# Fermi velocities of crystals that contain oxygen, calculated values

Using VASP with LDA, the Fermi velocities were calculated for 9 crystals that contain oxygen, and the results are collected below. All calculations start from geometries previously relaxed with PBE. The mean atomic mass is not a calculated result but follows directly from the chemical formula.

| crystal | mean Fermi velocity (×10⁵ m/s) | mean atomic mass (u) |
|---|---|---|
| Hf2CO (R-3m) | 6.855 | 96.2 |
| HfHClO (Pmm2) | 2.565 | 57.7 |
| YO (rock salt) | 8.473 | 52.5 |
| MnCdO2 (R-3m) | 2.333 | 49.8 |
| CuO (P4_2/mmc) | 3.005 | 39.8 |
| Ti2O (CdI2 type) | 3.670 | 37.2 |
| FeO (NiAs type) | 1.771 | 35.9 |
| ZrHClO (Pmm2) | 2.212 | 35.9 |
| TiHClO (Pmm2) | 1.701 | 25.1 |

Crystals with a higher mean atomic mass tend to have a higher Fermi velocity as well. HfHClO and Ti2O run against this tendency. The mean atomic mass of HfHClO is higher (57.7 u against 37.2 u), yet its Fermi velocity is lower (2.565 ×10⁵ m/s against 3.670 ×10⁵ m/s).

A mean Fermi velocity of 2.159 ×10⁵ m/s is found for the 3 entries that contain chlorine, as against 4.351 ×10⁵ m/s for the others. The Fermi velocity ranges from 1.701 ×10⁵ m/s for TiHClO to 8.473 ×10⁵ m/s for YO.